For 12 crystals of space group Pmm2, the minimum optical phonon frequency and volume per atom were calculated with SevenNet-0 using SevenNet. The results are given in the table below.

```
crystal     min. optical phonon at Γ (cm⁻¹)  volume per atom (Å³)
MnCoNiPt                              94.29                12.247
MgHf2Ti                               27.59                21.001
BaTiTe2H2                           −181.06                20.588
CoNi2Pt                               98.79                12.155
Sc7GaN8                              125.24                14.335
TiPbBi2O6                           −179.11                17.535
KGaSeO                                50.44                23.278
Ta2S5                                −79.84                22.602
ZrTiSiGe                              55.99                17.055
Ba2SrZr3O9                            43.63                15.224
NiIrSi2                              109.90                12.795
MnFeCo2Ni4                           115.23                11.195
```

On the whole, the minimum optical phonon frequency and the volume per atom moved in opposite directions: crystals whose minimum optical phonon frequency was higher mostly had a smaller volume per atom. The trend was broken by KGaSeO and TiPbBi2O6: although the minimum optical phonon frequency was higher for KGaSeO (50.44 cm⁻¹) than for TiPbBi2O6 (−179.11 cm⁻¹), the volume per atom of KGaSeO was larger, at 23.278 Å³ against 17.535 Å³. The largest volume per atom in the set belonged to KGaSeO, at 23.278 Å³, while MnFeCo2Ni4 had the smallest volume per atom, at 11.195 Å³. The 4 crystals that contain nickel had a mean volume per atom of 12.098 Å³, compared with 18.952 Å³ for the remainder. Negative values in the table denote imaginary phonon frequencies, which indicated that the structure was not stable in this form.